# A table of defect formation energy and maximum shift of a host atom for point defects in crystals that contain phosphorus

I calculated the defect formation energy and maximum shift of a host atom of 8 point defects in crystals that contain phosphorus with SevenNet-l3i5. The program used was SevenNet. The results are collected in the table.

| crystal | crystal structure | defect | defect formation energy (eV) | max. shift of a host atom (Å) |
|---|---|---|---|---|
| AlGa2P3 | P3m1 | F interstitial, cell of 25 atoms | -2.3 | 0.2 |
| HfRuP | P-62m | O interstitial, cell of 28 atoms | -0.7 | 0.8 |
| Ga4In2Sb3P3 | Pmm2 | In-on-Ga antisite (next to 4 P), cell of 24 atoms | 0.1 | 0.1 |
| Al2SbP | P-4m2 | Al-on-Sb antisite, cell of 32 atoms | 1.5 | 0.1 |
| Sr3P2 | P-3m1 | Xe interstitial, cell of 31 atoms | 2.0 | 0.2 |
| Ta2Nb4AsP5 | Cm | P vacancy (site 4 of 5), cell of 35 atoms | 3.3 | 0.1 |
| BaSnP2O8 | C2/m | O vacancy (site 2 of 3), cell of 35 atoms | 4.2 | 0.3 |
| Ga3PO7 | R3m | O vacancy (3-fold site), cell of 32 atoms | 4.6 | 0.7 |

I could not find a clear trend between the maximum shift of a host atom and the defect formation energy in this table. Of all crystals in the table, the O vacancy in Ga3PO7 has the highest defect formation energy, at 4.6 eV. The F interstitial in AlGa2P3 has the lowest defect formation energy, at -2.3 eV. We consider only neutral defects. Each energy assumes that atoms are exchanged with the pure elements.